**Net spin moment per atom and formation energy for a set of crystals that contain aluminium**

Using VASP 6.6.1 with PBE+U, we calculated the net spin moment per atom and formation energy of 16 crystals that contain aluminium. The results are tabulated here. These results do not establish that every crystal listed can be made, and some are known only from calculations.

| crystal | structure | net moment per atom (μB) | formation energy (eV/atom) |
|---|---|---|---|
| Eu2AlRu2 | Cmce | 2.8 | -0.08 |
| Eu10AlGa3Ru6 | R3 | 3.5 | -0.03 |
| Ba2Eu2Al5 | P6_3/mmc | 1.7 | -0.25 |
| VAlCo3O6 | Cm | 0.0 | -1.91 |
| Ba2AlCoO5 | Imma | 0.0 | -2.65 |
| Gd5Al9Ga6 | R-3m | 0.4 | -0.45 |
| Eu6Al4Pt13 | Im-3m | 1.8 | -0.91 |
| AlNi3B6O15 | R3 | 0.1 | -2.31 |
| SrEu2AlP3 | Cmce | 2.0 | -1.07 |
| BaMn2Al2O6 | I-42m | 0.0 | -2.57 |
| MgAl8Co3O16 | P-4m2 | 0.1 | -3.00 |
| GdAlRh | Pnma | 2.4 | -0.85 |
| AlTl2CoF7 | Imma | 0.0 | -2.80 |
| Al2Fe2Sb2O9 | Pbam | 0.0 | -2.29 |
| ScAl2Fe2O7 | C2/c | 0.8 | -2.79 |
| EuAl8Fe4 | I4/mmm | 0.1 | -0.33 |

We find the lowest formation energy for MgAl8Co3O16, -3.00 eV/atom, and the highest for Eu10AlGa3Ru6, -0.03 eV/atom. The data show a tendency for formation energy to be higher where net spin moment per atom is larger. This does not hold for ScAl2Fe2O7 and VAlCo3O6: ScAl2Fe2O7 has the larger net spin moment per atom (0.8 μB against 0.0 μB), but its formation energy is lower (-2.79 eV/atom against -1.91 eV/atom).